The change in volume per atom and distance to the site's neighbours of point defects in crystals that contain sulfur

The table covers 10 point defects in crystals that contain sulfur. For each one it lists the change in volume per atom and distance to the site's neighbours, as calculated in the unnamed code with PBE+D3(BJ).

```
crystal     crystal structure                                                                defect  change in volume (%)  mean distance to neighbours (Å)
Ga4TeSe2S                P3m1                                            Sb-doped, cell of 32 atoms                 1.196                             2.60
Ga2In2Se3S               P3m1    Si-doped, +1% biaxial strain in the (0001) plane, cell of 32 atoms                -0.317                             2.45
Al8Se5S3                   Pm                                            Ge-doped, cell of 32 atoms                -1.112                             2.50
ZrMoS4                  P-6m2  Cl-doped, −1.6% biaxial strain in the (0001) plane, cell of 24 atoms                 0.593                             2.60
NbWTeS3                  P3m1                                            Se-doped, cell of 24 atoms                 2.111                             2.55
Al2Ga2Se3S               P3m1                                                                25% Cl                -0.308                             2.67
Mo4Se3S5                 P3m1                                             P-doped, cell of 36 atoms                -0.773                             2.42
Ga2Tl2Se3S               P3m1                                                               16.7% P                -1.662                             2.33
Nb2WMoS8                 Pmm2                                            Ga-doped, cell of 48 atoms                 0.105                             2.49
In4TeSe2S                P3m1                                             P-doped, cell of 32 atoms                -0.472                             2.54
```

You will see that distance to the site's neighbours and change in volume per atom tend to rise together: where the distance to the site's neighbours is larger, the change in volume per atom is mostly larger as well. The tendency does not hold everywhere. Take Al2Ga2Se3S with 25% Cl and Se-doped NbWTeS3: Al2Ga2Se3S with 25% Cl has the larger distance to the site's neighbours, 2.67 Å against 2.55 Å, but its change in volume per atom of -0.308 % is smaller than the 2.111 % of Se-doped NbWTeS3. The change in volume per atom runs from -1.662 % for Ga2Tl2Se3S with 16.7% P up to 2.111 % for Se-doped NbWTeS3.